# The effective electron mass, band gap and effective hole mass of sheets that contain lead

The table below lists the effective electron mass, band gap and effective hole mass of 6 sheets that contain lead. All values were calculated with r2SCAN+rVV10 in VASP 6.6.1.

| crystal | form | electron mass (mₑ) | band gap (eV) | hole mass (mₑ) |
|---|---|---|---|---|
| PbBi2Te4 | single layer | 0.11 | 1.313 | 0.27 |
| SnPbTe2 | 3 layers | 0.12 | 0.319 | 0.12 |
| PbI2 | single layer | 0.28 | 2.946 | 1.12 |
| PbBr2 | 3 layers | 0.32 | 2.968 | 1.19 |
| ZnPbO2 | 2 layers | 0.38 | 1.361 | 0.55 |
| PbO | 4 layers | 0.59 | 1.832 | 2.61 |

The effective hole mass mostly follows the band gap, so that a larger band gap tends to come with a larger effective hole mass. This does not hold for PbI2 and PbO. Although PbI2 has the larger band gap of the two (2.946 eV against 1.832 eV), its effective hole mass is smaller, at 1.12 mₑ against 2.61 mₑ. Looking at the effective hole mass column, PbO comes out on top with 2.61 mₑ and SnPbTe2 at the bottom with 0.12 mₑ.